## Crystals of space group P6_3/mmc: minimum optical phonon frequency, density and maximum zone-centre phonon frequency without LO shift

The table below lists minimum optical phonon frequency, density and maximum zone-centre phonon frequency without LO shift for 11 crystals of space group P6_3/mmc, all calculated at the r2SCAN level with the unnamed plane-wave code.

| crystal | min. optical phonon at Γ (cm⁻¹) | density (g/cm³) | max. phonon at Γ, no LO shift (cm⁻¹) |
|---|---|---|---|
| CaCuSb | 56.86 | 5.34 | 224.88 |
| CaCuAs | 82.33 | 4.98 | 249.68 |
| CaClF | 82.88 | 2.90 | 349.68 |
| Li2AuP | 34.85 | 6.57 | 433.16 |
| Nb2AsC | 113.15 | 7.88 | 599.14 |
| Nb2GeC | 104.43 | 7.82 | 600.30 |
| Al2GeC | 61.16 | 4.39 | 622.41 |
| LiTaS2 | -174.27 | 5.59 | 636.06 |
| ScInO3 | 72.16 | 5.39 | 651.58 |
| GaCuO2 | 52.93 | 6.30 | 767.07 |
| LiO | 135.52 | 2.39 | 836.19 |

At 7.88 g/cm³, the density of Nb2AsC is the highest in the set, while LiO comes lowest with 2.39 g/cm³. Across these crystals, density does not follow minimum optical phonon frequency in any obvious way. For the rest of the table the mean density is 4.93 g/cm³, whereas the 3 crystals that contain carbon average 6.70 g/cm³. For the phonon frequencies listed here, any negative value denotes an imaginary frequency. Such a value means the structure, as set up, is not stable.